The following table contains calculated maximum atomic spin moment and maximum gap near the Fermi level for 16 point defects in crystals that contain magnesium. The calculations were done with SCAN in VASP 6.6.1. Before these calculations, I relaxed all structures with PBE.

| crystal | crystal structure | defect | max. spin moment of an atom (μB) | max. gap near the Fermi level (eV) |
|---|---|---|---|---|
| MgO | zinc blende | Li-doped, cell of 32 atoms | 0.163 | 4.0 |
| Mg2GeSnO6 | R3 | Bi-doped, cell of 40 atoms | 0.177 | 1.6 |
| Mg2SiSnN4 | C2 | Bi-doped, cell of 32 atoms | 0.241 | 1.2 |
| MgZnO2 | Cm | Mg vacancy, −2% biaxial strain in the (10-10) plane, cell of 31 atoms | 0.297 | 2.2 |
| Mg3TeSeS | P3m1 | Mg vacancy (next to 1 Se and 3 Te), cell of 53 atoms | 0.306 | 1.5 |
| Mg2TiO4 | Imma | Mg-on-Ti antisite, cell of 28 atoms | 0.307 | 2.7 |
| Mg4Si3SnN8 | C2 | Mg-on-Si antisite (site 2 of 2), cell of 32 atoms | 0.323 | 2.7 |
| SrMg2N2 | P-3m1 | C-doped, cell of 30 atoms | 0.325 | 1.6 |
| MgSiN2 | P3m1 | C-doped, cell of 36 atoms | 0.365 | 0.5 |
| Mg2PbS3O12 | P6_3/m | H interstitial, cell of 37 atoms | 0.377 | 3.5 |
| MgTe | wurtzite | Bi-doped, −0.5% biaxial strain in the (0001) plane, cell of 36 atoms | 0.385 | 2.1 |
| MgSiO3 | C2/m | Ga-doped, cell of 30 atoms | 0.399 | 2.7 |
| Mg4SiSnO8 | P2/m | Mg vacancy (5-fold site), cell of 27 atoms | 0.461 | 3.1 |
| Mg2GeO4 | P-3m1 | N-doped, cell of 28 atoms | 0.536 | 2.7 |
| Mg4NbAlO8 | I-4 | H interstitial, cell of 29 atoms | 0.681 | 3.4 |
| Mg2Zn3O5 | Cm | Fe-doped, cell of 30 atoms | 3.590 | 1.1 |

The maximum atomic spin moment and the maximum gap near the Fermi level do not appear to be related in any clear way here. Of the crystals in the table, Li-doped MgO has the largest maximum gap near the Fermi level (4.0 eV) and C-doped MgSiN2 the smallest (0.5 eV). I find a mean maximum gap near the Fermi level of 2.7 eV for the 10 crystals that contain oxygen, and 1.6 eV for the rest.